**Calculated band gaps of crystals of two elements**

We calculated the band gaps of 14 crystals of two elements with HSE06 as implemented in Quantum ESPRESSO 7.5, and the table that follows reports the values obtained. All calculations start from crystal structures that had been relaxed beforehand with r2SCAN. Unlike the other columns, the mean atomic mass was not calculated but derived from the formula of each crystal.

```
crystal	structure	band gap (eV)	mean atomic mass (u)
MoN2	P-6m2	1.395	41.3
YN	P6_3/mmc	1.680	51.5
Al4C3	R-3m	2.164	20.6
BaO	P4_2/mnm	2.817	76.7
CsH	CsCl type	3.577	67.0
TiO2	I4_1/amd	3.615	26.6
CaH2	Pnma	4.116	14.0
NaI	rock salt	4.572	74.9
CdF2	fluorite	5.137	50.1
ZrO2	P2_1/c	5.179	41.1
CaBr2	rutile	5.597	66.6
ZrO2	P4_2/nmc	5.672	41.1
CsF	rock salt	7.157	76.0
BeO	P4_2/mnm	9.054	12.5
```

Within the table, BeO has the largest band gap, at 9.054 eV, while MoN2 has the smallest, at 1.395 eV. Comparing the mean atomic mass with the band gap, we find no consistent pattern in these data. Although the mean atomic mass is almost identical for BaO (76.7 u) and CsF (76.0 u), their band gap differs markedly, at 2.817 eV against 7.157 eV.